**Computed surface energy, maximum atomic spin moment, mean nearest-neighbour distance and ionisation energy for films that contain gadolinium**

Here you'll find 11 films that contain gadolinium. For each, the surface energy, maximum atomic spin moment, mean nearest-neighbour distance and ionisation energy were calculated with PBEsol in VASP.

```
crystal         crystal structure   film  surface energy (J/m²)  max. spin moment of an atom (μB)  mean nearest-neighbour distance (Å)  ionisation energy (eV)
GdN(110)                rock salt  7.0 Å                   1.85                               6.8                                 2.24                    2.17
GdY2N3(11-20)               P-3m1  3.4 Å                   1.66                               6.8                                 2.15                    2.47
Gd2O3(0001)                  R-3c  7.5 Å                   1.36                               6.8                                 2.18                    3.28
KGdO2(11-20)                 R-3m  3.5 Å                   0.85                               6.8                                 2.22                    3.37
LaGdO3(11-20)                P3m1  7.6 Å                   1.15                               6.8                                 2.23                    4.07
Gd2SeO2(11-20)              P-3m1  5.8 Å                   1.09                               6.8                                 2.35                    4.10
KGdS2(11-20)                 R-3m  6.1 Å                   0.81                               6.8                                 2.77                    4.15
RbGdS2(11-20)                R-3m  8.1 Å                   0.63                               6.8                                 2.79                    4.38
RbGdSe2(11-20)               R-3m  4.2 Å                   0.45                               6.8                                 2.90                    5.02
NaGdSeS(11-20)                R3m  4.1 Å                   0.66                               6.8                                 2.64                    5.33
GdCl3(0001)                P6_3/m  8.1 Å                   0.17                               6.8                                 2.69                    8.08
```

On the whole, a higher ionisation energy goes along with a lower surface energy in this table. Not every pair fits. The ionisation energy of LaGdO3(11-20) is higher than that of KGdO2(11-20) (4.07 eV against 3.37 eV), and still the surface energy of LaGdO3(11-20) is higher (1.15 J/m² against 0.85 J/m²). GdCl3(0001) comes out on top for ionisation energy with 8.08 eV, while GdN(110) sits at the bottom with 2.17 eV.